So far, 6 point defects in crystals that contain nitrogen have been calculated with HISS in the unnamed plane-wave code, and their maximum atomic spin moment and maximum gap near the Fermi level are listed in the table.

```
crystal   crystal structure                      defect  max. spin moment of an atom (μB)  max. gap near the Fermi level (eV)
AlGaPN               Pmn2_1                    12.5% Mn                             3.869                                0.52
Si3N4                P6_3/m  Pd-doped, cell of 42 atoms                             0.733                                3.05
AlN                wurtzite  Li-doped, cell of 72 atoms                             0.627                                4.07
Mg2InPN4             Pmn2_1  Hg-doped, cell of 64 atoms                             0.513                                2.00
Mg3BN3               P4/mmm   C-doped, cell of 56 atoms                             0.499                                1.12
CuCSN                   R3m                    6.25% Cd                             0.214                                1.84
```

At 4.07 eV, the maximum gap near the Fermi level of Li-doped AlN is the largest in the set, while AlGaPN with 12.5% Mn comes lowest with 0.52 eV. Here, maximum atomic spin moment seems unrelated to maximum gap near the Fermi level.